The minimum direct gap and effective electron mass in the following table were computed in SIESTA with PBEsol, for 10 crystals of space group Imm2. I should mention that the geometries were relaxed with r2SCAN before these calculations were done. The mean atomic mass column does not come from the calculations but from the chemical formula.

| crystal | minimum direct gap (eV) | mean atomic mass (u) | electron mass (mₑ) |
|---|---|---|---|
| MgSiO3 | 4.55 | 20 | 0.370 |
| ZnSiO3 | 2.65 | 28 | 0.327 |
| Hf3Si3N8 | 2.02 | 52 | 0.617 |
| Zr2Pb4Sb2O13 | 2.01 | 70 | 0.366 |
| Mg2Zn3O5 | 1.51 | 32 | 0.240 |
| ZnCd2S3 | 1.36 | 64 | 0.134 |
| Zn5TeSeS3 | 1.29 | 63 | 0.128 |
| MgZn4O5 | 1.16 | 37 | 0.193 |
| Ga5As3P2 | 1.02 | 64 | 0.063 |
| B5Sb3As2 | 0.83 | 57 | 0.286 |

On the whole, the effective electron mass tends to be larger where the minimum direct gap is larger. This does not hold for ZnCd2S3 and B5Sb3As2. Although ZnCd2S3 has a larger minimum direct gap, 1.36 eV against 0.83 eV, its effective electron mass of 0.134 mₑ is smaller than the 0.286 mₑ of B5Sb3As2.